### Crystals that contain vanadium: formation energy, mean nearest-neighbour distance and density

For 18 crystals that contain vanadium, the formation energy, mean nearest-neighbour distance and density were calculated with PBEsol, using Quantum ESPRESSO 7.5, and are given below.

\begin{tabular}{lrrr}
\hline
crystal & formation energy (eV/atom) & mean nearest-neighbour distance (Å) & density (g/cm³) \\
\hline
Zr2VMn4W (R-3m) & -0.09 & 2.59 & 9.6 \\
TiVAl2 (P4/mmm) & -0.31 & 2.71 & 4.3 \\
NbVSe5 (P2/m) & -0.32 & 2.38 & 5.1 \\
VPt3 (Cu3Au type) & -0.45 & 2.73 & 18.3 \\
HfTi4Ta2VSi8 (Cmmm) & -0.48 & 2.57 & 7.1 \\
Ti2NbVSi4 (Pmmm) & -0.51 & 2.53 & 5.2 \\
TiVC (R3m) & -0.59 & 2.03 & 5.2 \\
V2AsC (P6\_3/mmc) & -0.63 & 2.17 & 6.8 \\
Hf3VC2N2 (P3m1) & -0.77 & 2.23 & 11.7 \\
VMo2N3 (P-3m1) & -0.87 & 2.10 & 8.5 \\
Nb2VCN2 (C2) & -0.96 & 2.16 & 7.6 \\
ZrV4N5 (R-3m) & -1.29 & 2.06 & 6.7 \\
Ta5VN6 (P-62m) & -1.34 & 2.04 & 13.2 \\
Hf2NbVN4 (P-6m2) & -1.51 & 2.17 & 11.1 \\
VInO3 (R-3) & -1.74 & 1.76 & 3.0 \\
Sc5VN6 (P-3m1) & -1.95 & 2.18 & 4.7 \\
VInAgF6 (F-43m) & -2.19 & 2.04 & 4.2 \\
NbV3O8 (Cmmm) & -2.53 & 1.93 & 5.1 \\
\hline
\end{tabular}

The largest mean nearest-neighbour distance in the table, 2.73 Å, was found for VPt3. The smallest, 1.76 Å, was found for VInO3. In most cases, a higher formation energy went with a larger mean nearest-neighbour distance. The tendency did not hold for TiVC and Sc5VN6. TiVC had a formation energy of -0.59 eV/atom and a mean nearest-neighbour distance of 2.03 Å, while Sc5VN6 had -1.95 eV/atom and 2.18 Å, so the higher formation energy came with the smaller mean nearest-neighbour distance.

Not all of the crystals here are known to be makeable. Calculations of this kind did not decide this, and some exist only on paper.